Using PySCF at the LDA level, I obtained the electron affinity, ionisation energy and band gap for 12 films that contain sulfur, as tabulated below. Before these calculations, I relaxed the crystal structures with a different method, r2SCAN.

| crystal | crystal structure | film | electron affinity (eV) | ionisation energy (eV) | band gap (eV) |
|---|---|---|---|---|---|
| KBiS2(11-20) | R-3m | 12.3 Å | 2.9 | 4.546 | 1.687 |
| KInS2(11-20) | R-3m | 3.9 Å | 2.9 | 5.399 | 2.479 |
| K4HfCS6(010) | Imm2 | 11.3 Å | 3.1 | 4.962 | 1.877 |
| Pb7SeS6(110) | C2/m | 8.3 Å | 3.9 | 5.014 | 1.072 |
| In4CdSb4S(11-20) | R3m | 9.1 Å | 4.1 | 4.921 | 0.851 |
| Pb3Se2S(001) | Immm | 12.8 Å | 4.1 | 4.924 | 0.831 |
| Pb5SeS4(100) | C2/m | 18.5 Å | 4.2 | 4.762 | 0.536 |
| Pb2SeS(100) | P4/nmm | 6.4 Å | 4.2 | 4.899 | 0.656 |
| Cd3SeS2(110) | Cmc2_1 | 12.6 Å | 4.7 | 6.048 | 1.349 |
| Ag2S(100) | P4_32_12 | 4.5 Å | 4.8 | 5.234 | 0.430 |
| Cd2SeS(100) | P4/nmm | 8.0 Å | 4.9 | 5.560 | 0.625 |
| HfSnS4(110) | Imma | 5.1 Å | 5.2 | 6.127 | 0.973 |

I observe a tendency for the band gap to decrease as the electron affinity increases, with some exceptions. An exception is found for HfSnS4(110) and Pb5SeS4(100): the electron affinity of HfSnS4(110) is larger (5.2 eV against 4.2 eV), yet its band gap is larger (0.973 eV against 0.536 eV). I find another exception in Cd3SeS2(110) and Pb3Se2S(001). With 4.7 eV against 4.1 eV, Cd3SeS2(110) has the larger electron affinity, but its band gap is larger than that of Pb3Se2S(001), at 1.349 eV compared with 0.831 eV. The band gap ranges from 0.430 eV for Ag2S(100) to 2.479 eV for KInS2(11-20).